**The transverse speed of sound, elastic constant C12 and density of crystals that contain titanium from calculation**

The table lists the transverse speed of sound, elastic constant C12 and density of 12 crystals that contain titanium, calculated with PET-MAD-S 1.6+D3(BJ) in UPET 0.3.1.

```
crystal     structure  transverse speed of sound (km/s)  C12 (GPa)  density (g/cm³)
TiSi4C5           R3m                               6.3     109.02            3.399
TiSi4GeN8       F-43m                               6.2     185.31            4.617
TiO2             Pa-3                               5.0     170.57            4.669
Ba2TiSnO6      P4/mmm                               4.1      91.32            6.694
Ba2TiPbO6       Fm-3m                               3.5      82.75            7.372
LiTiAlPd        F-43m                               3.4      94.55            5.526
TiSnO3           P4mm                               2.7      78.96            5.455
PbTiO3           P4mm                               2.5     104.34            8.005
CsRbTiF6         P3m1                               2.0      24.93            4.158
Rb4TiPtH12      P-3m1                               2.0      13.32            3.609
TiSnS4            I-4                               2.0       7.09            3.180
HfTiS4            I-4                               1.5       4.97            3.747
```

- In general, a higher transverse speed of sound went together with a higher elastic constant C12, although not in every case.
- The tendency did not hold for Ba2TiPbO6 compared with PbTiO3: with a higher transverse speed of sound (3.5 km/s against 2.5 km/s), Ba2TiPbO6 had a lower elastic constant C12, 82.75 GPa against 104.34 GPa.
- Of the crystals listed, TiSi4C5 had the highest transverse speed of sound (6.3 km/s) and HfTiS4 the lowest (1.5 km/s).
- Despite a similar transverse speed of sound, 6.3 km/s for TiSi4C5 and 6.2 km/s for TiSi4GeN8, their elastic constant C12 differed markedly, at 109.02 GPa and 185.31 GPa.